Minimum direct gaps computed for a set of crystals that contain sulfur

We ran WC calculations in FLEUR MaX-R8.1 on 12 crystals that contain sulfur and collected their minimum direct gaps in the table below. The atomic positions and cell shapes used here were obtained earlier with PBEsol. We list the mean atomic mass for reference only, since it comes from the formula and not from the calculations.

| crystal | structure | minimum direct gap (eV) | mean atomic mass (u) |
|---|---|---|---|
| CaHfS3 | P3m1 | 1.44 | 62.95 |
| CsNaS | P4/nmm | 2.67 | 62.65 |
| Rb2Pt3S4 | Fmmm | 1.46 | 98.27 |
| Cd4TeSe2S | Pmm2 | 0.38 | 95.91 |
| Na3SbS4 | I-43m | 1.82 | 39.87 |
| ZnS | zinc blende | 2.05 | 48.72 |
| CdPbTeS | R3m | 0.89 | 119.82 |
| MgHgS2 | R3m | 0.67 | 72.25 |
| SrHfS3 | P3m1 | 1.61 | 72.46 |
| LaSO | Cmce | 1.93 | 62.32 |
| HgPbSeS | R3m | 0.75 | 129.71 |
| Ca6SeSO4 | P-3m1 | 1.69 | 34.62 |

Crystals with a larger minimum direct gap tend to have a lower mean atomic mass, though this is a tendency and not a strict rule. An exception to watch for is CsNaS. Its minimum direct gap of 2.67 eV is above the 1.69 eV of Ca6SeSO4, and still its mean atomic mass (62.65 u) is higher than that of Ca6SeSO4 (34.62 u). No crystal in the table has a minimum direct gap above that of CsNaS (2.67 eV) or below that of Cd4TeSe2S (0.38 eV).